# Calculated longitudinal speed of sound and density of crystals that contain iron

This table collects longitudinal speed of sound and density for 9 crystals that contain iron, each calculated with PBEsol in VASP.

| crystal | structure | longitudinal speed of sound (km/s) | density (g/cm³) |
|---|---|---|---|
| Fe3Sn | Cu3Au type | 5.401 | 9.1 |
| Fe2Se3S | Pm | 6.462 | 6.9 |
| FePdAs2Se2 | P2_1 | 5.628 | 7.8 |
| FeF2 | P4_2/mnm | 5.963 | 4.4 |
| FeNiPd2 | P4/mmm | 5.517 | 10.5 |
| Sr2HfFeO6 | Fm-3m | 6.863 | 7.0 |
| FePd | WC type | 5.360 | 10.2 |
| FeO | rock salt | 6.636 | 6.2 |
| Ta3Fe | Fm-3m | 4.532 | 15.9 |

- Crystals with a higher longitudinal speed of sound mostly have a lower density.
- Sr2HfFeO6 and FeF2 go against this: Sr2HfFeO6 has the higher longitudinal speed of sound of the two (6.863 km/s against 5.963 km/s), yet its density is higher, 7.0 g/cm³ against 4.4 g/cm³.
- The highest density in the table belongs to Ta3Fe, at 15.9 g/cm³, and the lowest to FeF2, at 4.4 g/cm³.